Point defects in crystals that contain selenium: maximum atomic spin moment and gap between filled and empty levels

This data set contains 10 point defects in crystals that contain selenium. For each, VASP with r2SCAN+rVV10 provides the calculated maximum atomic spin moment and gap between filled and empty levels.

| crystal | crystal structure | defect | max. spin moment of an atom (μB) | gap between filled and empty levels (eV) |
|---|---|---|---|---|
| W3MoTe4Se4 | Pm | Te vacancy (site 2 of 4), cell of 23 atoms | 0.00 | 0.00 |
| BiSb3Se6 | R3m | Si-doped, cell of 30 atoms | 0.22 | 0.15 |
| Mo2TeSe2S | P3m1 | Mo vacancy (next to 3 S and 3 Se), cell of 23 atoms | 0.30 | 0.00 |
| Al2Se3 | Cc | 16.7% Sb | 0.32 | 0.17 |
| PdSeS | P2_1/c | N-doped, cell of 24 atoms | 0.38 | 0.03 |
| WMo3Se8 | Pmm2 | Se-on-Mo antisite (site 1 of 3), cell of 24 atoms | 0.94 | 0.00 |
| WSeS | P-6m2 | W-on-S antisite, cell of 24 atoms | 1.50 | 0.05 |
| GeSe | Pnma | 6.25% Nb | 1.86 | 0.35 |
| ZrSe2 | CdI2 type | Fe-doped, cell of 27 atoms | 2.33 | 0.17 |
| InSe | P6_3/mmc | 6.25% Re | 2.57 | 0.43 |

As a rule, though not without exceptions, the gap between filled and empty levels is larger where the maximum atomic spin moment is larger. The Se-on-Mo antisite in WMo3Se8 and Si-doped BiSb3Se6 run against this tendency: the Se-on-Mo antisite in WMo3Se8 has the larger maximum atomic spin moment (0.94 μB against 0.22 μB), yet its gap between filled and empty levels is smaller (0.00 eV against 0.15 eV). For the 3 crystals that contain molybdenum, the maximum atomic spin moment averages 0.41 μB, compared with 1.31 μB for the rest. The maximum atomic spin moment ranges from 0.00 μB for the Te vacancy in W3MoTe4Se4 to 2.57 μB for InSe with 6.25% Re.